### Maximum atomic spin moment and degree of spin polarisation near the Fermi level across crystals of three elements

The table lists the maximum atomic spin moment and degree of spin polarisation near the Fermi level of 13 crystals of three elements, calculated with revPBE in GPAW 26.7.0. We take the crystal structures from an earlier relaxation with PBEsol. The mean atomic mass is not a result of the calculations but follows from the formula.

\begin{tabular}{lrrr}
\hline
crystal & max. spin moment of an atom (μB) & mean atomic mass (u) & degree of spin polarisation (\%) \\
\hline
GaCo3Cu4 (P3m1) & 1.61 & 63 & 44.8 \\
ScV3As5 (P-62m) & 1.09 & 64 & 40.8 \\
Fe4Si3Pb (R3) & 1.53 & 64 & 76.6 \\
Fe2CoNi (P4/mmm) & 2.71 & 57 & 74.8 \\
Co3Cu4Pt (P3m1) & 1.64 & 78 & 46.3 \\
FeCo6Pt (P4/mmm) & 2.52 & 76 & 66.3 \\
Co3Cu2Pt (Cmmm) & 1.67 & 83 & 69.9 \\
NaMnP (P4/nmm) & 1.41 & 36 & 33.6 \\
MnMo3P4 (P-6m2) & 0.72 & 58 & 4.4 \\
CoNiW2 (P4/mmm) & 0.60 & 121 & 1.1 \\
Co2SiGe (Pmn2\_1) & 0.31 & 55 & 24.9 \\
CoCuAu2 (C2/m) & 1.72 & 129 & 69.5 \\
Co2NiPt3 (Cmmm) & 1.89 & 127 & 57.3 \\
\hline
\end{tabular}

A larger maximum atomic spin moment tends to go with a higher degree of spin polarisation near the Fermi level. Co2NiPt3 breaks the pattern relative to Fe4Si3Pb. Its maximum atomic spin moment is larger (1.89 μB against 1.53 μB), and still its degree of spin polarisation near the Fermi level is lower (57.3 % against 76.6 %).

The 3 crystals that contain iron have a mean degree of spin polarisation near the Fermi level of 72.6 %, the others one of 39.3 %. CoNiW2 shows the lowest degree of spin polarisation near the Fermi level, 1.1 %, and Fe4Si3Pb the highest, 76.6 %.